The change in volume per atom, density of states near the Fermi level and distance to the site's neighbours in this table belong to 9 point defects in crystals that contain titanium and result from calculations with rev-vdW-DF2 in Quantum ESPRESSO.

```
crystal      crystal structure                      defect  change in volume (%)  DOS within 0.4 eV of the Fermi level (states/eV per atom)  mean distance to neighbours (Å)
TiPbSe2S2                 P3m1  Nb-doped, cell of 24 atoms                -0.109                                                      0.438                            2.541
TiMoSe2S2                 P3m1                      25% As                 0.579                                                      0.509                            2.561
TiSn2S6                  P-31m                    16.7% Sb                 0.527                                                      0.258                            2.581
ZrTi2Se3S3                P3m1                    8.33% As                -1.014                                                      0.317                            2.615
TiMoTe2S2                 P3m1  Sb-doped, cell of 24 atoms                 2.364                                                      0.551                            2.745
TiMoTe4                  P-6m2                    6.25% Sb                -0.587                                                      0.566                            2.764
TiSe2                CdI2 type  La-doped, cell of 27 atoms                 5.899                                                      0.327                            2.896
Ti3MoTe4Se4               P3m1                    6.25% Bi                -0.193                                                      0.560                            3.033
ZrHf2TiSe8               P-3m1                    12.5% Bi                 1.863                                                      0.293                            3.161
```

La-doped TiSe2 has the largest change in volume per atom in the table, 5.899 %, and ZrTi2Se3S3 with 8.33% As has the smallest, -1.014 %. The change in volume per atom goes up and down with no clear dependence on the density of states near the Fermi level.